Using VASP and PBEsol, we determined the Fermi velocity and volume per atom of 11 crystals that contain caesium. The table summarizes these results.

| crystal | mean Fermi velocity (×10⁵ m/s) | volume per atom (Å³) |
|---|---|---|
| CsRb (P2_1/m) | 4.682 | 96.5 |
| CsRb3 (Fm-3m) | 5.390 | 90.9 |
| CsI3 (I4/mmm) | 3.562 | 40.9 |
| CsNdTe2 (R-3m) | 0.526 | 40.0 |
| CsBi (P4/mmm) | 8.787 | 38.0 |
| CsIn (Fd-3m) | 3.398 | 37.1 |
| CsS2 (I4/mmm) | 2.243 | 33.1 |
| CsGaTeO (Pmm2) | 9.106 | 28.8 |
| CsGaSeO (Pmm2) | 3.422 | 25.0 |
| CsN2 (I4/mmm) | 3.823 | 24.8 |
| CsVO2 (P4/mmm) | 2.246 | 16.5 |

The highest Fermi velocity in the table was found for CsGaTeO, at 9.106 ×10⁵ m/s, and the lowest for CsNdTe2, at 0.526 ×10⁵ m/s. Within this set of crystals, the volume per atom showed no clear dependence on the Fermi velocity.